**Table of density of states near the Fermi level and change in volume per atom for scandium-doped crystals**

For 13 scandium-doped crystals, the density of states near the Fermi level and change in volume per atom were computed with PBE using VASP 6.6.1, and the results are given in the table.

```
crystal    crystal structure                      defect  DOS within 0.4 eV of the Fermi level (states/eV per atom)  change in volume (%)
Ta7Nb                  Im-3m  Sc-doped, cell of 32 atoms                                                      1.339                 0.520
Ti                       hcp  Sc-doped, cell of 36 atoms                                                      1.244                 0.889
CaPt2            cubic Laves  Sc-doped, cell of 24 atoms                                                      0.642                -0.934
TiSi                    Cmmm  Sc-doped, cell of 32 atoms                                                      0.630                 1.199
Hf2Cu                 I4/mmm  Sc-doped, cell of 27 atoms                                                      0.605                 0.041
HfNi2Si2              I4/mmm  Sc-doped, cell of 25 atoms                                                      0.552                 0.448
TiTa2WSi4               Pmm2  Sc-doped, cell of 32 atoms                                                      0.484                 0.273
Hf2TaWC3                 R3m  Sc-doped, cell of 28 atoms                                                      0.415                 0.812
IrWO4                   Cmmm  Sc-doped, cell of 24 atoms                                                      0.351                 0.712
ZrNb3C4                 R-3m  Sc-doped, cell of 32 atoms                                                      0.330                 0.400
Zr3HfCN3                 R3m  Sc-doped, cell of 32 atoms                                                      0.288                -0.257
TiSi2                   Cmcm  Sc-doped, cell of 30 atoms                                                      0.284                 1.484
HfTi2C3                P-3m1  Sc-doped, cell of 24 atoms                                                      0.176                -0.215
```

No clear relation between the change in volume per atom and the density of states near the Fermi level is apparent in this table.